**Calculated change in volume per atom, distance to the site's neighbours and substitution energy of point defects in crystals that contain lanthanum**

The change in volume per atom, distance to the site's neighbours and substitution energy shown here for 9 point defects in crystals that contain lanthanum come from r2SCAN calculations run in the unnamed plane-wave code.

\begin{tabular}{lrrrrr}
\hline
crystal & crystal structure & defect & change in volume (\%) & mean distance to neighbours (Å) & substitution energy (eV) \\
\hline
LaMgGa & P-62m & Li-doped, cell of 27 atoms & -0.6 & 3.273 & 0.17 \\
La2PN & R-3m & O-doped, +1\% biaxial strain in the (0001) plane, cell of 28 atoms & -0.5 & 2.774 & -3.65 \\
La2Ti2O7 & Cmc2\_1 & V-doped, cell of 44 atoms & -0.2 & 1.909 & 2.09 \\
La3AlO & Pm-3m & N-doped, cell of 40 atoms & 0.5 & 2.500 & 2.72 \\
LaMo6S8 & R-3 & Cl-doped, cell of 30 atoms & 1.0 & 2.598 & 0.08 \\
LiLa2FeO6 & R-3 & Ru-doped, cell of 40 atoms & 2.0 & 1.937 & 0.81 \\
LaBiTeO2 & I4mm & Ge-doped, cell of 25 atoms & 2.5 & 2.466 & 0.97 \\
LaY4N5 & R-3m & Se-doped, cell of 30 atoms & 3.7 & 2.718 & 0.56 \\
LaVO4 & P2\_1/c & S-doped, cell of 24 atoms & 4.0 & 2.104 & 3.37 \\
\hline
\end{tabular}

In most cases, the crystals with a larger distance to the site's neighbours show a lower substitution energy. N-doped La3AlO doesn't follow this tendency: its distance to the site's neighbours is larger than that of Ru-doped LiLa2FeO6 (2.500 Å against 1.937 Å), yet its substitution energy is higher (2.72 eV against 0.81 eV). For the 5 crystals that contain oxygen, the mean distance to the site's neighbours comes to 2.183 Å. The remaining crystals average 2.841 Å.